This brief covers 8 sheets that contain cadmium. Their layer spacing and energy above the bulk, as listed in the table, were calculated with r2SCAN+D3(BJ) in GPAW 26.7.0.

\begin{tabular}{lrrr}
\hline
crystal & form & layer spacing (Å) & energy above the bulk (J/m²) \\
\hline
CdCl2 & 2 layers & 5.8907 & 0.198 \\
CdGeBr6 & 2 layers & 6.1549 & 0.199 \\
CdBr2 & 3 layers & 6.3248 & 0.200 \\
CdI2 & 3 layers & 6.9428 & 0.197 \\
CdSnS2 & 3 layers & 7.7092 & 0.353 \\
CdSnTeSe & 2 layers & 8.1998 & 0.322 \\
CdPbTe2 & 2 layers & 8.5867 & 0.268 \\
CdMoTeO6 & 2 layers & 9.0225 & 0.553 \\
\hline
\end{tabular}

Crystals with a larger layer spacing tend to have a higher energy above the bulk as well. The tendency does not hold for CdI2 and CdGeBr6. Although CdI2 has a larger layer spacing (6.9428 Å, against 6.1549 Å for CdGeBr6), its energy above the bulk of 0.197 J/m² is lower than the 0.199 J/m² of CdGeBr6. A further exception concerns CdPbTe2 and CdSnS2. CdPbTe2 has the larger layer spacing (8.5867 Å against 7.7092 Å), yet its energy above the bulk (0.268 J/m²) is lower than that of CdSnS2 (0.353 J/m²). The layer spacing ranges from 5.8907 Å for CdCl2 to 9.0225 Å for CdMoTeO6.